**Calculated maximum atomic spin moment and density of states near the Fermi level of films with (110) faces**

Listed: maximum atomic spin moment and density of states near the Fermi level of 17 films with (110) faces, computed with WC in FLEUR MaX-R8.1. Prior to these calculations, all structures had been relaxed with PBE.

```
crystal         crystal structure                     film  max. spin moment of an atom (μB)  DOS within 0.2 eV of the Fermi level (states/eV per atom)
Ni2Pd7(110)                     –  12 Å, Ni at the surface                             1.013                                                      1.753
NiPdPt2(110)                 Pmmm                    8.9 Å                             0.893                                                      1.732
Nb3Fe2(110)                     –  12 Å, Fe at the surface                             2.468                                                      1.452
CoPt(110)                  P4/mmm                    9.5 Å                             2.090                                                      1.436
CoAu(110)                  P4/mmm                    9.8 Å                             1.909                                                      1.429
Fe3Ru2(110)                     –  10 Å, Ru at the surface                             2.435                                                      1.221
Fe(110)                         –  10 Å, Fe at the surface                             2.521                                                      1.167
FeCo2Pt(110)                    –   8 Å, Pt at the surface                             2.804                                                      1.052
FeCo(110)                       –   8 Å, Co at the surface                             2.533                                                      1.023
FeNi(110)                  P4/mmm                    8.9 Å                             2.951                                                      0.906
MnZn(110)               CsCl type                   12.7 Å                             3.404                                                      0.764
CoSi(110)               CsCl type                   17.7 Å                             0.585                                                      0.712
MnAl2Cu(110)               P4/mmm                    8.0 Å                             3.071                                                      0.578
Al2CoRh(110)               P4/mmm                    8.3 Å                             0.427                                                      0.521
LiCoO2(110)                P4/mmm                    8.3 Å                             2.209                                                      0.502
Co3Ir2Si5(110)                  –  10 Å, Ir at the surface                             0.633                                                      0.478
TiCrN2(110)                P4/mmm                    8.4 Å                             2.532                                                      0.411
```

No consistent trend links the maximum atomic spin moment to the density of states near the Fermi level across these crystals. Averaged over the 6 crystals that contain iron, the maximum atomic spin moment is 2.619 μB. Over the remaining crystals it is 1.706 μB.